Crystals of space group Cm: mean nearest-neighbour distance, density, effective hole mass and minimum direct gap

The table holds calculated mean nearest-neighbour distance, density, effective hole mass and minimum direct gap. It covers 6 crystals of space group Cm. The calculations used SCAN in VASP 6.6.1.

```
crystal     mean nearest-neighbour distance (Å)  density (g/cm³)  hole mass (mₑ)  minimum direct gap (eV)
Ge3SnTe4                                 2.8691              6.3           0.073                      0.4
AlInSe3                                  2.5130              5.1           0.809                      1.4
GaAl3N4                                  1.8919              4.0           0.750                      4.1
Sc3Al2GaN6                               1.9601              3.9           0.624                      3.2
AlInS3                                   2.3702              3.8           1.330                      2.1
Al3BN4                                   1.7293              3.3           0.814                      4.5
```

In this table the ordering by minimum direct gap is the ordering by mean nearest-neighbour distance read backwards. Of all entries, Ge3SnTe4 has the largest mean nearest-neighbour distance: 2.8691 Å. At the other end is Al3BN4, with 1.7293 Å.